**Calculated values for crystals of space group P-62m, elastic constant C44 and transverse speed of sound**

This memo covers 10 crystals of space group P-62m. Their elastic constant C44 and transverse speed of sound come from MACE-MPA-0 calculations run in MACE and are given in the table that follows.

```
crystal	C44 (GPa)	transverse speed of sound (km/s)
FeMoB	182.45	3.74
TiTaGe	126.51	3.06
TiNiGe	105.76	3.26
CoMoGe	104.59	2.73
Ni6Si2Ge	100.21	3.11
Pd6Si2Ge	83.12	2.11
Zr3Al3Cu2Pd	71.19	2.92
Al2Ir	71.08	2.97
GaFe6Ge2	51.70	2.14
LaRhSb	34.74	1.85
```

Sorting by transverse speed of sound and by elastic constant C44 gives broadly similar orders, since crystals with a higher transverse speed of sound tend to have a higher elastic constant C44. A counterexample: Al2Ir (transverse speed of sound 2.97 km/s, elastic constant C44 71.08 GPa) and CoMoGe (transverse speed of sound 2.73 km/s, elastic constant C44 104.59 GPa). The transverse speed of sound of Al2Ir is higher, yet its elastic constant C44 is lower. The highest elastic constant C44 in the table belongs to FeMoB, and the lowest elastic constant C44 belongs to LaRhSb.